Below are 10 films with (110) faces. Their work function and density of states near the Fermi level come from calculations with r2SCAN+rVV10, run in VASP. Before these calculations, each structure had been relaxed with PBEsol.

```
crystal        crystal structure                     film  work function (eV)  DOS within 0.2 eV of the Fermi level (states/eV per atom)
TiAlCoCu(110)               P4mm                    5.9 Å                 4.4                                                      0.552
NbAlRu2(110)             Heusler                    6.5 Å                 4.6                                                      0.677
MnCo2Sb(110)             Heusler                    6.3 Å                 4.4                                                      0.608
NaBi(110)                 P4/mmm                    9.6 Å                 3.0                                                      0.385
TaNb4O5(110)                   –  10 Å, Ta at the surface                 3.5                                                      0.524
GdC2(110)                 I4/mmm                    5.2 Å                 2.5                                                      0.272
Al2CoRu(110)              P4/mmm                   10.3 Å                 4.9                                                      0.693
MgNi(110)              CsCl type                    8.5 Å                 3.9                                                      0.477
Ti4CuAg(110)              P4/mmm                    8.2 Å                 4.1                                                      1.341
TaC(110)               rock salt                   12.6 Å                 4.1                                                      0.369
```

The density of states near the Fermi level is highest for Ti4CuAg(110) (1.341 states/eV per atom) and lowest for GdC2(110) (0.272 states/eV per atom). On the whole, a higher density of states near the Fermi level goes with a larger work function in this table. A few crystals may not follow this. Not every pair fits. Compare TaNb4O5(110) (density of states near the Fermi level 0.524 states/eV per atom, work function 3.5 eV) with TaC(110) (density of states near the Fermi level 0.369 states/eV per atom, work function 4.1 eV). The density of states near the Fermi level is higher for TaNb4O5(110), and yet the work function is smaller.